# The band gap, maximum zone-centre phonon frequency without LO shift, lattice parameter b and lattice parameter a of crystals of space group P2/m from calculation

Listed below are the band gap, maximum zone-centre phonon frequency without LO shift, lattice parameter b and lattice parameter a of 10 crystals of space group P2/m. All values were calculated with PBE+D3(BJ) in GPAW 26.7.0.

| crystal | band gap (eV) | max. phonon at Γ, no LO shift (cm⁻¹) | b (Å) | a (Å) |
|---|---|---|---|---|
| ZrPtSe4 | 0.00 | 241 | 3.7549 | 5.87 |
| TiSnSe2S2 | 0.00 | 331 | 3.5734 | 5.69 |
| HfSnSe2S2 | 0.00 | 304 | 3.6934 | 5.91 |
| HfSnS4 | 0.00 | 329 | 3.6283 | 5.78 |
| HfTeSe | 0.00 | 206 | 3.7895 | 6.42 |
| GeSnSe2S2 | 0.26 | 326 | 3.6326 | 5.93 |
| HfSeS | 0.39 | 313 | 3.6616 | 5.94 |
| ZrPtS4 | 0.57 | 342 | 3.6091 | 5.61 |
| HfPtS4 | 0.64 | 347 | 3.5958 | 5.62 |
| SnSeS | 0.73 | 304 | 3.7518 | 5.92 |

Among these crystals, HfPtS4 has the highest maximum zone-centre phonon frequency without LO shift, at 347 cm⁻¹, and HfTeSe the lowest maximum zone-centre phonon frequency without LO shift, at 206 cm⁻¹. Where the maximum zone-centre phonon frequency without LO shift is higher, the lattice parameter b is mostly smaller.

ZrPtS4 runs against this tendency: its maximum zone-centre phonon frequency without LO shift is higher than that of TiSnSe2S2 (342 cm⁻¹ vs. 331 cm⁻¹), but its lattice parameter b is larger (3.6091 Å vs. 3.5734 Å). For the 7 crystals that contain selenium, the mean maximum zone-centre phonon frequency without LO shift is 289 cm⁻¹, compared with 339 cm⁻¹ for the rest.